## Computed values of minimum direct gaps for crystals of two elements

The following table gives the calculated minimum direct gaps of 16 crystals of two elements. The calculations were carried out with HSE06 in VASP. Relaxation of the crystal structures had been carried out with r2SCAN before the present calculations were made. The mean atomic mass given in the table is not a result of the calculations but follows directly from the formula.

| crystal | minimum direct gap (eV) | mean atomic mass (u) |
|---|---|---|
| SnTe (zinc blende) | 1.135 | 123.2 |
| ZnTe (wurtzite) | 2.252 | 96.5 |
| B2Te5 (I4/m) | 1.607 | 94.2 |
| SnS (Pnma) | 1.691 | 75.4 |
| TiSe2 (P4_2/nmc) | 0.535 | 68.6 |
| InN (zinc blende) | 0.483 | 64.4 |
| MgSe2 (R-3m) | 0.885 | 60.7 |
| Mg3As2 (P-3m1) | 1.752 | 44.6 |
| GeC (R3m) | 4.341 | 42.3 |
| SrO2 (I4/mmm) | 4.678 | 39.9 |
| Si7Sn (I-42m) | 1.188 | 39.4 |
| ScN (zinc blende) | 3.655 | 29.5 |
| NaS (P6_3/mmc) | 2.409 | 27.5 |
| TiO2 (P2_1/c) | 3.781 | 26.6 |
| SiF3 (Fm-3m) | 5.977 | 21.3 |
| CN (Pnnm) | 6.087 | 13.0 |

The minimum direct gap ranges from 0.483 eV for InN to 6.087 eV for CN. The minimum direct gap and the mean atomic mass are broadly related in the opposite sense, a larger minimum direct gap usually going with a lower mean atomic mass. An exception is provided by ZnTe and MgSe2. The minimum direct gap is larger for ZnTe, at 2.252 eV compared with 0.885 eV, yet the mean atomic mass of ZnTe is higher, at 96.5 u compared with 60.7 u.